# Computed band gaps of crystals of space group Cm

Calculated values (PW91, FLEUR MaX-R8.1) of the band gaps are listed for 8 crystals of space group Cm. All structures were first relaxed with PBE. The column of mean atomic mass is derived from the formula alone.

| crystal | mean atomic mass (u) | band gap (eV) |
|---|---|---|
| NiAgAuPd | 117.5 | 0.0 |
| VCrH | 34.6 | 0.0 |
| ZnCd2Te3 | 112.2 | 0.6 |
| AlBP2 | 24.9 | 1.3 |
| Ni2PI | 68.8 | 0.0 |
| Mg2Cd2TeSe3 | 79.7 | 1.0 |
| Cd3Se2S | 87.9 | 0.6 |
| Ca2Mg4Bi3As | 87.9 | 0.5 |

Sorting by mean atomic mass gives no clear order in the band gap. It remains open from these calculations whether all of these crystals can be made. Some of them are known only on paper.